# Calculated density of states near the Fermi level and work function of films with (11-20) faces

Here you find 9 films with (11-20) faces with their density of states near the Fermi level and work function, each calculated with PBE+D3(BJ) in VASP. A separate PBE relaxation fixed the crystal structures before this step.

<table>
<tr><th>crystal</th><th>crystal structure</th><th>film</th><th>DOS within 0.2 eV of the Fermi level (states/eV per atom)</th><th>work function (eV)</th></tr>
<tr><td>SiGe2C(11-20)</td><td>P3m1</td><td>5.4 Å</td><td>0.60</td><td>5.0</td></tr>
<tr><td>InBP2(11-20)</td><td>P3m1</td><td>5.5 Å</td><td>0.31</td><td>4.9</td></tr>
<tr><td>Si3C(11-20)</td><td>P3m1</td><td>5.1 Å</td><td>0.48</td><td>5.1</td></tr>
<tr><td>Bi(11-20)</td><td>R-3m</td><td>13.7 Å</td><td>0.31</td><td>4.0</td></tr>
<tr><td>CaSi2(11-20)</td><td>R-3m</td><td>9.7 Å</td><td>0.35</td><td>3.6</td></tr>
<tr><td>GaInP2(11-20)</td><td>R-3m</td><td>7.6 Å</td><td>0.29</td><td>4.8</td></tr>
<tr><td>Ge2SnPb(11-20)</td><td>R3m</td><td>6.7 Å</td><td>0.43</td><td>4.7</td></tr>
<tr><td>Ca2N(11-20)</td><td>R-3m</td><td>5.4 Å</td><td>0.63</td><td>2.4</td></tr>
<tr><td>SnGeSiC(11-20)</td><td>P3m1</td><td>5.6 Å</td><td>0.36</td><td>4.9</td></tr>
</table>

Of all entries, Si3C(11-20) shows the largest work function (5.1 eV) and Ca2N(11-20) the smallest (2.4 eV). This set of crystals shows no clear link between density of states near the Fermi level and work function.